Defect formation energy, maximum shift of a host atom and outward shift of the neighbours of point defects in crystals that contain strontium

This covers 15 point defects in crystals that contain strontium. For each one the table gives defect formation energy, maximum shift of a host atom and outward shift of the neighbours, calculated with PBE in Quantum ESPRESSO.

\begin{tabular}{lrrrrr}
\hline
crystal & crystal structure & defect & defect formation energy (eV) & max. shift of a host atom (Å) & mean outward shift of neighbours (Å) \\
\hline
BaSrF4 & R-3m & Sr-on-Ba antisite, cell of 24 atoms & -0.1 & 0.095 & -0.09 \\
Sr3Ti2NbO9 & P4/mmm & O vacancy (site 3 of 4), cell of 29 atoms & 6.1 & 0.110 & -0.04 \\
Cs2SrV4O12 & P4/mmm & Cs vacancy, cell of 37 atoms & 5.0 & 0.116 & 0.04 \\
BaSr2Ti3O9 & Cmmm & O vacancy (site 2 of 4), cell of 29 atoms & 5.2 & 0.116 & 0.07 \\
SrCu5 & P6/mmm & Cu vacancy (6-fold site), +3\% biaxial strain in the (0001) plane, cell of 35 atoms & 0.7 & 0.126 & 0.01 \\
SrCaCu2O4 & P4/mmm & Cu vacancy, cell of 31 atoms & 1.2 & 0.134 & 0.13 \\
Sr2Co2O5 & P4/mmm & Co vacancy (14-fold site), cell of 35 atoms & 2.2 & 0.188 & 0.19 \\
SrAl4 & I4/mmm & Al vacancy (4-fold site), cell of 24 atoms & 0.8 & 0.263 & -0.26 \\
SrIn2P2 & P6\_3/mmc & P vacancy, cell of 29 atoms & 2.2 & 0.273 & -0.27 \\
SrPd2Ge2 & I4/mmm & Ge vacancy, cell of 24 atoms & 1.7 & 0.333 & 0.27 \\
Ba2SrTi3O9 & P4mm & O vacancy (site 6 of 6), cell of 29 atoms & 5.1 & 0.382 & 0.38 \\
SrMn2As2 & P-3m1 & As-on-Mn antisite, −1.6\% biaxial strain in the (0001) plane, cell of 30 atoms & 1.3 & 0.441 & 0.08 \\
SrLi2Nb2O7 & Cmcm & Nb vacancy, cell of 23 atoms & 16.5 & 0.475 & 0.20 \\
SrPd2As2 & I4/mmm & As vacancy, cell of 24 atoms & 1.4 & 0.494 & 0.36 \\
CsSrCl3 & Cmcm & Sr vacancy, cell of 29 atoms & 9.5 & 1.223 & 0.46 \\
\hline
\end{tabular}

There is a rough trend. A larger maximum shift of a host atom mostly comes with a larger outward shift of the neighbours. The trend breaks for the P vacancy in SrIn2P2 and the O vacancy in BaSr2Ti3O9. Their maximum shifts of a host atom are 0.273 Å and 0.116 Å, their outward shifts of the neighbours -0.27 Å and 0.07 Å. So the P vacancy in SrIn2P2 has the larger maximum shift of a host atom but a smaller outward shift of the neighbours. There is a further exception in the Al vacancy in SrAl4 and the Cs vacancy in Cs2SrV4O12. The Al vacancy in SrAl4 has the larger maximum shift of a host atom (0.263 Å against 0.116 Å), but its outward shift of the neighbours of -0.26 Å is smaller than the 0.04 Å of the Cs vacancy in Cs2SrV4O12. For maximum shift of a host atom, the Sr vacancy in CsSrCl3 is at the top with 1.223 Å. The Sr-on-Ba antisite in BaSrF4 is at the bottom with 0.095 Å.

The defects are neutral. Their energies are for atoms exchanged with the pure elements.